This memo covers 9 gold-doped crystals. For each one the table gives the substitution energy and maximum atomic spin moment, calculated with PBE in GPAW 26.7.0.

| crystal | crystal structure | defect | substitution energy (eV) | max. spin moment of an atom (μB) |
|---|---|---|---|---|
| MnPt3 | Cu3Au type | Au-doped, cell of 32 atoms | 1.65 | 3.696 |
| In2FeS4 | spinel | Au-doped, cell of 28 atoms | 0.52 | 3.279 |
| FePt2MoSn2 | R3m | Au-doped, cell of 24 atoms | 1.28 | 3.141 |
| FeCo2Ge | Heusler | Au-doped, cell of 32 atoms | 1.99 | 2.861 |
| Co | fcc | Au-doped, cell of 27 atoms | 0.85 | 1.756 |
| MgVAs2 | P6_3/mmc | Au-doped, cell of 32 atoms | 1.42 | 0.872 |
| MgF2 | rutile | Au-doped, +1.5% biaxial strain in the (001) plane, cell of 24 atoms | 9.10 | 0.650 |
| MgZnO2 | P-4m2 | Au-doped, +2% biaxial strain in the (001) plane, cell of 32 atoms | 6.88 | 0.324 |
| Mg2SnS4 | Pnma | Au-doped, cell of 28 atoms | 3.94 | 0.293 |

Substitution energy and maximum atomic spin moment broadly move in opposite directions. Most crystals with a higher substitution energy have a smaller maximum atomic spin moment. Not every crystal fits. Compared with Au-doped Co, Au-doped MnPt3 has a higher substitution energy (1.65 eV versus 0.85 eV) but a larger maximum atomic spin moment (3.696 μB versus 1.756 μB). Averaged over the 4 crystals that contain magnesium, the substitution energy is 5.33 eV, against 1.26 eV for the rest. No crystal in the table exceeds Au-doped MgF2 in substitution energy (9.10 eV), and none falls below Au-doped In2FeS4 (0.52 eV).

The defect energies apply to neutral defects and to atoms exchanged with the pure elements.